# Films that contain aluminium: mean nearest-neighbour distance, ionisation energy and electron affinity

We calculated the mean nearest-neighbour distance, ionisation energy and electron affinity of 9 films that contain aluminium. The method was PBEsol, and the program was GPAW.

```
crystal,crystal structure,film,mean nearest-neighbour distance (Å),ionisation energy (eV),electron affinity (eV)
Al5As3P2(100),Imm2,4.0 Å,2.3385,5.809,3.8
AlInTeC(11-20),R3m,3.9 Å,2.1225,5.116,3.7
GaAlAs2(11-20),R3m,6.0 Å,2.4532,5.211,5.0
Al2O3(010),Pbcn,4.8 Å,1.8235,6.270,3.8
AlGa2As3(100),Imm2,4.0 Å,2.4065,5.392,3.8
Al2InSbAs2(100),Imm2,6.3 Å,2.5273,4.943,4.9
Al3BiAs2(100),I-4m2,4.2 Å,2.4596,4.666,3.6
AlB3As2P2(010),Cm,6.8 Å,2.0258,5.194,4.9
Al4GaAs5(100),I-4,4.5 Å,2.5844,4.661,4.6
```

The electron affinity ranges from 3.6 eV for Al3BiAs2(100) to 5.0 eV for GaAlAs2(11-20). No clear pattern connects the mean nearest-neighbour distance with the electron affinity in this table. The mean nearest-neighbour distance is almost equal for GaAlAs2(11-20) (2.4532 Å) and Al3BiAs2(100) (2.4596 Å). The electron affinity is not: 5.0 eV for GaAlAs2(11-20), 3.6 eV for Al3BiAs2(100).